Here are 7 films with (110) faces, each with its ionisation energy, electron affinity and minimum direct gap as calculated by LDA. The calculations were run in CP2K. The atomic positions and cell shapes come from an earlier relaxation with PBE, a different method from the one used for the values themselves.

| crystal | crystal structure | film | ionisation energy (eV) | electron affinity (eV) | minimum direct gap (eV) |
|---|---|---|---|---|---|
| CsRbGeF6(110) | F-43m | 12.7 Å | 8.4 | 2.755 | 5.60 |
| Y2Si2O7(110) | C2/m | 10.8 Å | 6.7 | 2.609 | 4.05 |
| LaOF(110) | half-Heusler | 6.1 Å | 4.7 | 1.234 | 3.59 |
| BN(110) | zinc blende | 9.0 Å | 7.0 | 4.833 | 2.57 |
| BAs(110) | zinc blende | 10.2 Å | 5.3 | 4.843 | 1.57 |
| SiGe(110) | zinc blende | 21.8 Å, H-capped | 4.2 | 3.469 | 0.83 |
| In2SbP(110) | – | 8 Å, Sb at the surface | 4.4 | 3.912 | 0.53 |

No crystal here exceeds CsRbGeF6(110) in ionisation energy, which reaches 8.4 eV, and none falls below SiGe(110), at 4.2 eV. The ionisation energy and the minimum direct gap are broadly linked, in that crystals with a higher ionisation energy mostly show a larger minimum direct gap. One exception is BN(110). Its ionisation energy of 7.0 eV is higher than the 6.7 eV of Y2Si2O7(110), but its minimum direct gap, at 2.57 eV, is smaller than that of Y2Si2O7(110), at 4.05 eV.